**Work function and density of states near the Fermi level of single layers**

Below are the work function and density of states near the Fermi level for 10 single layers. All values were calculated with LDA using GPAW 26.7.0. Before these calculations, the structures had been relaxed with another method, rev-vdW-DF2.

| crystal | work function (eV) | DOS within 0.2 eV of the Fermi level (states/eV per atom) |
|---|---|---|
| TaMoO4 | 7.879 | 0.299 |
| NbS2 | 6.319 | 0.909 |
| NiSBr | 5.669 | 0.640 |
| PdBr2 | 5.661 | 2.063 |
| TaSnSe4 | 5.628 | 0.445 |
| PtTeSe | 5.165 | 0.400 |
| PtTe | 4.857 | 0.600 |
| VGe2As | 4.718 | 0.424 |
| ReMoSe4 | 4.619 | 0.426 |
| NbBiCl | 4.096 | 0.564 |

For the work function, the extremes are TaMoO4 at 7.879 eV and NbBiCl at 4.096 eV. For these crystals, the density of states near the Fermi level does not follow the work function in any clear way. Take PdBr2 (work function 5.661 eV, density of states near the Fermi level 2.063 states/eV per atom) and TaSnSe4 (work function 5.628 eV, density of states near the Fermi level 0.445 states/eV per atom): nearly the same work function, but clearly different density of states near the Fermi level.